Table of maximum shift of a host atom and maximum gap near the Fermi level: point defects in crystals that contain scandium

Listed here are the maximum shift of a host atom and maximum gap near the Fermi level of 10 point defects in crystals that contain scandium, as obtained from PBEsol calculations run in Quantum ESPRESSO.

\begin{tabular}{lrrrr}
\hline
crystal & crystal structure & defect & max. shift of a host atom (Å) & max. gap near the Fermi level (eV) \\
\hline
ScAlBi2O6 & R3 & Bi vacancy (site 2 of 2), cell of 29 atoms & 0.4 & 2.8 \\
ScInN2 & Pmm2 & In-on-Sc antisite (site 3 of 3), cell of 24 atoms & 0.1 & 1.4 \\
Sc2AlGa2N5 & R-3m & Ga-on-Al antisite, cell of 40 atoms & 0.0 & 1.2 \\
Sc2Al2InN5 & R-3m & Al vacancy, cell of 39 atoms & 0.1 & 1.6 \\
Sc4InN5 & R-3m & In-on-Sc antisite (site 2 of 2), cell of 30 atoms & 0.1 & 0.8 \\
Sc3GaN4 & Pmmm & N vacancy (site 2 of 3), cell of 31 atoms & 0.1 & 0.3 \\
Sc2AlInO6 & R3 & Sc vacancy (site 1 of 2), cell of 39 atoms & 0.4 & 3.4 \\
Sc2SO2 & P6\_3/mmc & Sc vacancy, cell of 29 atoms & 0.2 & 2.0 \\
Sc3InN4 & R-3m & Sc vacancy (site 2 of 2), cell of 31 atoms & 0.1 & 1.0 \\
CuScO2 & R-3m & Cu vacancy, cell of 27 atoms & 0.2 & 2.7 \\
\hline
\end{tabular}

Crystals with a larger maximum shift of a host atom mostly have a larger maximum gap near the Fermi level as well. Compare the N vacancy in Sc3GaN4 with the Ga-on-Al antisite in Sc2AlGa2N5. The maximum shift of a host atom of the N vacancy in Sc3GaN4 is larger (0.1 Å against 0.0 Å), while its maximum gap near the Fermi level is smaller (0.3 eV against 1.2 eV), contrary to the tendency. No crystal in the table exceeds the maximum gap near the Fermi level of the Sc vacancy in Sc2AlInO6, which is 3.4 eV, and none falls below that of the N vacancy in Sc3GaN4, which is 0.3 eV. Averaged over the 4 crystals that contain oxygen, the maximum gap near the Fermi level is 2.7 eV. The remaining crystals give a mean of 1.1 eV.